Table of distance to the site's neighbours and change in volume per atom for tin-doped crystals

For 19 tin-doped crystals, distance to the site's neighbours and change in volume per atom were calculated with PET-OMat-S using UPET 0.3.1. The results are listed below.

```
crystal	crystal structure	defect	mean distance to neighbours (Å)	change in volume (%)
YAlGaN3	Cm	Sn-doped, cell of 36 atoms	2.0695	2.2
Zn3CdO4	Pm	Sn-doped, −1.5% biaxial strain in the (001) plane, cell of 32 atoms	2.1286	0.9
LaFeBi2O6	R3	Sn-doped, cell of 40 atoms	2.1404	-1.0
ScInN2	P-3m1	Sn-doped, cell of 36 atoms	2.2530	0.1
BaLaAlS4	P2_1/m	Sn-doped, cell of 28 atoms	2.4002	2.1
ZnSiP2	I-42d	Sn-doped, cell of 32 atoms	2.4896	2.4
GaInP2	R3m	Sn-doped, cell of 28 atoms	2.5286	0.1
Si2Ge	C2/m	Sn-doped, cell of 24 atoms	2.5565	2.7
GaCo	CsCl type	Sn-doped, cell of 32 atoms	2.5622	2.0
Ga2In2As3P	R3m	Sn-doped, cell of 32 atoms	2.6166	0.4
Ga3SbAs2	P3m1	Sn-doped, cell of 24 atoms	2.6182	-0.2
In2AsP	Cm	Sn-doped, cell of 24 atoms	2.6372	0.7
Al3SbAs2	Imm2	Sn-doped, cell of 30 atoms	2.6462	0.2
Al3In2As5	Imm2	Sn-doped, cell of 30 atoms	2.6644	0.4
Rh	fcc	Sn-doped, cell of 27 atoms	2.7512	1.6
In3SbAs2	P3m1	Sn-doped, cell of 24 atoms	2.8174	-0.1
Al5Cu2	P-1	Sn-doped, cell of 35 atoms	2.8550	2.1
Ga5In3Sb8	Pm	Sn-doped, cell of 32 atoms	2.9047	1.8
Sc2BiP	P6_3/mmc	Sn-doped, cell of 32 atoms	3.0808	-0.4
```

The largest change in volume per atom in the table belongs to Sn-doped Si2Ge at 2.7 %, the smallest to Sn-doped LaFeBi2O6 at -1.0 %. In this table, change in volume per atom and distance to the site's neighbours show no clear relation. Mean change in volume per atom is 0.2 % for the 6 crystals that contain arsenic and 1.3 % for the rest.